For 8 crystals that contain strontium, the mean nearest-neighbour distance, formation energy and net spin moment per atom were calculated with LDA using the unnamed code, and the results are collected below. The mean atomic mass in the table is not a calculated result. It follows directly from the formula.

| crystal | structure | mean atomic mass (u) | mean nearest-neighbour distance (Å) | formation energy (eV/atom) | net moment per atom (μB) |
|---|---|---|---|---|---|
| Sr6MgCdIr2O12 | R32 | 56 | 2.141 | −2.4745 | 0.075 |
| Sr3MgIrO6 | R-3c | 52 | 2.124 | −2.6286 | 0.075 |
| Sr2Cu3Cl2O4 | I4/mmm | 46 | 2.214 | −1.7542 | 0.048 |
| SrCoO2 | P3_121 | 45 | 1.978 | −1.9400 | 0.743 |
| Sr3Fe2CoO6 | P4/mmm | 44 | 2.038 | −2.2188 | 0.557 |
| SrEuTi2O6 | I-42m | 43 | 2.050 | −3.5687 | 0.679 |
| Sr2CaRuO6 | I4/m | 41 | 2.049 | −2.5310 | 0.168 |
| Sr3MgFe2O6 | P4/mmm | 41 | 2.072 | −2.4182 | 0.449 |

The largest net spin moment per atom belongs to SrCoO2, and the smallest to Sr2Cu3Cl2O4. As a rule, the net spin moment per atom goes down as the mean nearest-neighbour distance goes up, though not in every case.

SrEuTi2O6 does not fit this tendency. Its mean nearest-neighbour distance is larger than that of Sr3Fe2CoO6 (2.050 Å against 2.038 Å), yet its net spin moment per atom is larger (0.679 μB against 0.557 μB). With a mean nearest-neighbour distance of 2.050 Å, SrEuTi2O6 is very close to Sr2CaRuO6 at 2.049 Å. In net spin moment per atom, however, the two are well apart, at 0.679 μB and 0.168 μB. These results do not settle whether each crystal can be made in practice, and some of the crystals are purely hypothetical.